## How crystals that contain selenium differ in Young's modulus and minimum direct gap

The table below lists the Young's modulus and minimum direct gap of 9 crystals that contain selenium, all calculated with rVV10 in the unnamed code.

```
crystal,structure,Young's modulus (GPa),minimum direct gap (eV)
Se2C,Cmce,9.37,1.75
PH2SeC8F3,P-1,19.51,1.44
Al2Se5,C2/m,34.41,1.40
Th2SeS5,Pm,37.85,1.68
ScSiSe3,R-3,47.87,1.31
GeSnBi4Se8,C2/m,58.75,0.23
ZrSe2,Pca2_1,80.71,0.85
WSe2,P6_3/mmc,83.28,1.41
Sc2Se3,Pnma,90.55,0.27
```

Sc2Se3 tops the list for Young's modulus with 90.55 GPa, while Se2C comes last with 9.37 GPa. By and large, the larger the minimum direct gap, the lower the Young's modulus. Not every pair fits. With a minimum direct gap of 1.41 eV, WSe2 is ahead of ScSiSe3 at 1.31 eV, but its Young's modulus of 83.28 GPa is higher than the 47.87 GPa of ScSiSe3.